## Calculation record: elastic constant C12, elastic constant C11 and lattice parameter a of crystals of space group P4mm that contain tungsten

This table contains 6 crystals of space group P4mm that contain tungsten. For each, the elastic constant C12, elastic constant C11 and lattice parameter a were calculated with SevenNet-0 in SevenNet 0.13.0.

```
crystal   C12 (GPa)  C11 (GPa)   a (Å)
TiTaW2          182      246.3  3.2376
TaCuW2          236      258.4  3.2443
TiTaCo9W        191      265.2  3.6315
TaW2Mo          218      281.4  3.2475
HfW2MoN2        245      335.8  3.1330
HfVW2N2         275      394.0  3.1127
```

The elastic constant C11 and the elastic constant C12 tend to rise together: where the elastic constant C11 is higher, the elastic constant C12 is mostly higher as well. The tendency does not hold for TiTaCo9W compared with TaCuW2. Although the elastic constant C11 of TiTaCo9W is higher, at 265.2 GPa against 258.4 GPa, its elastic constant C12 of 191 GPa is lower than the 236 GPa of TaCuW2. HfVW2N2 shows the highest elastic constant C12 in the table, 275 GPa. The lowest elastic constant C12, 182 GPa, belongs to TiTaW2.